Each row holds one of 7 films that contain copper. The columns give the density of states near the Fermi level and work function, calculated with PBE+rVV10L in VASP. The crystal structures had been relaxed with PBE before these calculations.

| crystal | crystal structure | film | DOS within 0.2 eV of the Fermi level (states/eV per atom) | work function (eV) |
|---|---|---|---|---|
| Al2Cu2Pt(001) | – | 13 Å, Cu at the surface | 0.30 | 3.876 |
| CuAg2(0001) | – | 14 Å, Cu at the surface | 0.32 | 4.386 |
| Al4CuRu(100) | P4/nmm | 10.3 Å | 0.46 | 4.429 |
| CuAuSn8(010) | C222 | 17.7 Å | 0.51 | 4.062 |
| Al2CuIr(110) | Cmme | 4.3 Å | 0.59 | 4.747 |
| MgZnCuO3(001) | – | 9 Å, Cu at the surface | 0.75 | 5.747 |
| CoCu(11-20) | R-3m | 7.5 Å | 1.07 | 4.470 |

As a rule, a higher density of states near the Fermi level comes with a larger work function. The trend is clear but not strict. Against the trend, the work function of CuAuSn8(010) is smaller than that of CuAg2(0001), at 4.062 eV against 4.386 eV. This holds although the density of states near the Fermi level of CuAuSn8(010) is higher, at 0.51 states/eV per atom against 0.32 states/eV per atom. The work function ranges from 3.876 eV for Al2Cu2Pt(001) to 5.747 eV for MgZnCuO3(001).